### Basal-plane Drude plasma energy, density of states near the Fermi level and maximum zone-centre phonon frequency without LO shift of elemental crystals

This table lists 7 elemental crystals. For each one it gives the basal-plane Drude plasma energy, density of states near the Fermi level and maximum zone-centre phonon frequency without LO shift. All values were calculated with PBE in SIESTA.

\begin{tabular}{lrrr}
\hline
crystal & basal-plane Drude plasma energy (eV) & DOS within 0.2 eV of the Fermi level (states/eV per atom) & max. phonon at Γ, no LO shift (cm⁻¹) \\
\hline
Sc & 3.1 & 2.0 & 229.6 \\
Y & 3.3 & 2.0 & 151.6 \\
Lu & 3.5 & 1.7 & 125.2 \\
Zr & 3.8 & 1.0 & 153.8 \\
Os & 7.9 & 0.6 & 218.8 \\
Pb & 8.1 & 0.6 & 66.5 \\
Ag & 9.0 & 0.3 & 165.2 \\
\hline
\end{tabular}

The basal-plane Drude plasma energy runs from 3.1 eV for Sc up to 9.0 eV for Ag. The basal-plane Drude plasma energy and the density of states near the Fermi level mostly pull in opposite directions. The crystals with the higher basal-plane Drude plasma energy tend to have the lower density of states near the Fermi level.